The data set contains 11 point defects in crystals that contain titanium. For each, the distance to the site's neighbours, change in volume per atom and density of states near the Fermi level were calculated with PBEsol, using VASP 6.6.1.

```
crystal   crystal structure                      defect  mean distance to neighbours (Å)  change in volume (%)  DOS within 0.4 eV of the Fermi level (states/eV per atom)
HfTi3Si4                 Pm                    6.25% As                            2.607                 0.352                                                       0.39
Hf2Ti3N5               R-3m                    16.7% Zr                            2.277                 2.421                                                       0.35
ZrTiN2                 R-3m  Hf-doped, cell of 28 atoms                            2.213                −0.240                                                       0.39
ZrTi3N4               Pm-3m   V-doped, cell of 32 atoms                            2.077                −2.495                                                       0.42
TiPd2                I4/mmm  Hf-doped, cell of 27 atoms                            2.894                 1.194                                                       0.64
TiGe2                  Fddd                      25% Ta                            2.779                 0.445                                                       0.32
TiH2               fluorite  Sn-doped, cell of 48 atoms                            2.544                 2.777                                                       0.46
ZrHfTiN3               P3m1                     16.7% S                            2.631                 7.971                                                       0.35
Ti2TaWN4               P3m1                     12.5% O                            2.234                −0.039                                                       0.41
LuTiN2               P4/mmm   C-doped, cell of 32 atoms                            2.210                 0.510                                                       0.27
Ti8CN3                 Cmmm   S-doped, cell of 24 atoms                            2.249                 4.358                                                       0.54
```

Values of the density of states near the Fermi level lie between 0.27 states/eV per atom, for C-doped LuTiN2, and 0.64 states/eV per atom, for Hf-doped TiPd2. These data do not suggest a clear dependence of the distance to the site's neighbours on the density of states near the Fermi level.